Using VASP, the formation energy, maximum atomic spin moment and volume per atom of 16 crystals that contain titanium were calculated with PBE+U. The results are set out in the table below. Whether all of these crystals can be made is not something calculations of this sort can settle. Some of them exist only on paper.

```
crystal       structure  formation energy (eV/atom)  max. spin moment of an atom (μB)  volume per atom (Å³)
K2Ti7V2O19         C2/m                       -3.09                              1.04                  12.3
Ti2Zn2Cr2O9       P-3c1                       -2.61                              2.91                  10.5
LiTi2Ni6O13         R-3                       -1.70                              1.51                  10.8
Ca3TiMn2O8           P1                       -2.92                              3.88                  12.4
Ti4Cr2O11          C2/m                       -2.97                              3.09                  12.0
Na6Ti2MnF18       P-3m1                       -3.26                              2.99                  14.1
Ba6Ti5MnO18        P3m1                       -3.36                              3.11                  13.5
Ti3Fe2Bi6O18         Cm                       -2.22                              4.32                  13.6
TiMn3B2O8        Pmc2_1                       -2.65                              4.63                  10.9
Ti2VO5             Cmcm                       -3.17                              2.32                  12.0
Li5Ti2Ni5O12         C2                       -2.14                              1.76                   9.0
NaTi3CoO8            Cm                       -2.90                              2.99                  11.4
NaTi2FeF11         C2/m                       -3.41                              3.79                  13.4
Ba3Ti4Mn2O15       C2/m                       -3.07                              3.31                  12.9
Li4TiNi3O8         C2/m                       -2.01                              1.56                   8.9
Ti2V2Sb2O11        C2/m                       -2.55                              1.14                  12.3
```

On the whole, the volume per atom is smaller where the formation energy is higher, though the tendency is not without exceptions. Not every pair fits, however. For Ti3Fe2Bi6O18 and Ti2VO5 the formation energy is -2.22 eV/atom and -3.17 eV/atom, and the volume per atom is 13.6 Å³ and 12.0 Å³, so the higher formation energy here goes with the larger volume per atom. The formation energy ranges from -3.41 eV/atom for NaTi2FeF11 to -1.70 eV/atom for LiTi2Ni6O13.